This table gives calculated mean nearest-neighbour distance, band gap, effective electron mass and maximum zone-centre phonon frequency without LO shift for 15 crystals that contain oxygen. The method is r2SCAN, and the calculations were done in the unnamed plane-wave code.

```
crystal                    mean nearest-neighbour distance (Å)  band gap (eV)  electron mass (mₑ)  max. phonon at Γ, no LO shift (cm⁻¹)
CaTiO3 (cubic perovskite)                               2.0854            2.3                0.58                                   589
HfO2 (fluorite)                                         2.1904            4.3                0.86                                   593
SrZn2O3 (Cmmm)                                          2.0343            0.8                0.35                                   595
Cs2TaNbO6 (P4/mmm)                                      2.2257            1.7                0.45                                   660
SnPbO3 (cubic perovskite)                               2.2066            2.2                0.27                                   684
SnO2 (I4_1/amd)                                         2.0549            2.3                0.25                                   748
Ba3TiSn2O9 (P-3m1)                                      2.1903            3.3                0.49                                   749
MgPb2TeO6 (Fm-3m)                                       2.1165            3.4                0.49                                   770
HfGeO4 (Pmn2_1)                                         1.9364            2.8                0.39                                   821
Sr2HfSnO6 (Fm-3m)                                       2.2081            4.9                0.36                                   852
SiGeO4 (Cmmm)                                           1.8030            4.1                0.37                                   906
Li2ScAlO4 (P-3m1)                                       1.8252            4.1                0.51                                   954
HfTiO4 (Pmc2_1)                                         1.8934            3.2                1.62                                   986
Al2SiGeO7 (Cm)                                          1.6957            4.6                0.46                                  1125
Li2SO4 (Fddd)                                           1.6269            7.0                0.61                                  1167
```

At one end of the mean nearest-neighbour distance column stands Cs2TaNbO6 with 2.2257 Å. At the other end stands Li2SO4 with 1.6269 Å. In most pairs of crystals, the one with the larger mean nearest-neighbour distance has the lower maximum zone-centre phonon frequency without LO shift. Compare Sr2HfSnO6 with SrZn2O3. With 2.2081 Å against 2.0343 Å, Sr2HfSnO6 has the larger mean nearest-neighbour distance. Its maximum zone-centre phonon frequency without LO shift, however, is higher, at 852 cm⁻¹ against 595 cm⁻¹. The mean nearest-neighbour distance alone does not settle the maximum zone-centre phonon frequency without LO shift. HfO2 and Sr2HfSnO6 are close in mean nearest-neighbour distance (2.1904 Å, 2.2081 Å) yet differ clearly in maximum zone-centre phonon frequency without LO shift (593 cm⁻¹, 852 cm⁻¹).